The table below lists the mean nearest-neighbour distance and density of 17 crystals of space group P4mm, all calculated with PET-OMAD-S in UPET.

| crystal | mean nearest-neighbour distance (Å) | density (g/cm³) |
|---|---|---|
| BaTiO3 | 2.0815 | 6.1 |
| GaInSbP | 2.5937 | 5.9 |
| CrTeO6 | 1.7745 | 4.2 |
| WSO6 | 1.6086 | 5.4 |
| WTeO6 | 1.8758 | 5.9 |
| WMoS6 | 2.2058 | 3.5 |
| Ba2ZrHfP4 | 2.6247 | 5.0 |
| InAg2SbO5 | 2.1273 | 6.8 |
| MoTeO6 | 1.8622 | 4.6 |
| Na2Ag2SeS | 2.7572 | 5.1 |
| Pb2SeS | 2.9906 | 8.0 |
| CsRbBrCl | 3.4812 | 4.1 |
| WMoO6 | 1.8164 | 5.6 |
| Cd2AgCCl | 2.3803 | 7.1 |
| AgNbO3 | 2.0633 | 6.6 |
| AgBiO2 | 2.2681 | 9.6 |
| Cs2Pb2Br3Cl3 | 3.0341 | 4.4 |

The density ranges from 3.5 g/cm³ for WMoS6 to 9.6 g/cm³ for AgBiO2. Sorting the crystals by density does not bring any order into the mean nearest-neighbour distance. The series CrTeO6 4.2 g/cm³, MoTeO6 4.6 g/cm³, WTeO6 5.9 g/cm³ changes only one element, taken from successive rows of the same group, and the density grows every time. Split the table into the 5 crystals that contain silver and the rest. The mean density is 7.0 g/cm³ in the first group and 5.2 g/cm³ in the second. Keep in mind that these calculations say nothing about whether every one of these crystals can actually be made. Some are known only from calculations.